## Films with (11-20) faces: work function and density of states near the Fermi level

This table holds work function and density of states near the Fermi level for 8 films with (11-20) faces. The calculations used LDA as implemented in VASP. Geometries were taken from an earlier relaxation with PBE.

| crystal | crystal structure | film | work function (eV) | DOS within 0.2 eV of the Fermi level (states/eV per atom) |
|---|---|---|---|---|
| MoSiC2(11-20) | P6_3mc | 7.8 Å | 4.898 | 0.52 |
| Cr2W3N5(11-20) | – | 7 Å, Cr at the surface | 4.376 | 0.57 |
| TiSiN2(11-20) | R-3m | 5.6 Å | 4.383 | 0.64 |
| HfMoN2(11-20) | P-6m2 | 3.6 Å | 3.563 | 0.68 |
| LuYC(11-20) | – | 7 Å, Lu at the surface | 3.107 | 0.85 |
| MnCoS2(11-20) | R-3m | 5.3 Å | 4.854 | 0.95 |
| TiAl(11-20) | WC type | 8.6 Å | 3.591 | 0.97 |
| Pd2TeSe(11-20) | P-6m2 | 4.1 Å | 4.745 | 1.20 |

There is no clear trend between density of states near the Fermi level and work function among these crystals. Across the table, the work function ranges from 3.107 eV for LuYC(11-20) to 4.898 eV for MoSiC2(11-20).